Point defects in crystals that contain aluminium and their change in volume per atom and distance to the site's neighbours

This table covers 14 point defects in crystals that contain aluminium. It gives their change in volume per atom and distance to the site's neighbours, calculated with GFN1-xTB. The program was tblite 0.8.0.

\begin{tabular}{lrrrr}
\hline
crystal & crystal structure & defect & change in volume (\%) & mean distance to neighbours (Å) \\
\hline
AlAs & wurtzite & P-doped, cell of 48 atoms & -0.14 & 2.359 \\
GaAlP2 & R3m & As-doped, −2.4\% biaxial strain in the (0001) plane, cell of 32 atoms & 0.05 & 2.406 \\
AlGa5As6 & Pm & Si-doped, cell of 24 atoms & 0.31 & 2.379 \\
AlInP2 & P3m1 & Mg-doped, cell of 32 atoms & 0.62 & 2.522 \\
GaAlAs2 & P3m1 & Zn-doped, −0.8\% biaxial strain in the (0001) plane, cell of 36 atoms & 0.63 & 2.539 \\
Al7As5P2 & R3m & Sn-doped, cell of 56 atoms & 0.90 & 2.678 \\
Al3Ga2As3P2 & Cm & 12.5\% S & 0.93 & 2.450 \\
AlGa2As3 & Imm2 & Ge-doped, cell of 30 atoms & 0.95 & 2.600 \\
AlGaInP3 & P3m1 & Hg-doped, cell of 36 atoms & 1.06 & 2.615 \\
Al4SbP3 & P-43m & Sn-doped, cell of 32 atoms & 1.36 & 2.542 \\
Ga3AlAs4 & Cm & 6.25\% Se & 2.06 & 2.580 \\
AlGa4As5 & I-4 & Sn-doped, cell of 30 atoms & 2.32 & 2.617 \\
Al2AsP & Pm & Bi-doped, cell of 48 atoms & 2.59 & 2.598 \\
AlP & zinc blende & 12.5\% Te & 4.73 & 2.756 \\
\hline
\end{tabular}

There is a positive tendency. Where the change in volume per atom is larger, the distance to the site's neighbours is mostly larger too. Compare Ga3AlAs4 with 6.25% Se and Sn-doped Al7As5P2. The change in volume per atom of Ga3AlAs4 with 6.25% Se is larger: 2.06 % against 0.90 %. But its distance to the site's neighbours is smaller: 2.580 Å against 2.678 Å.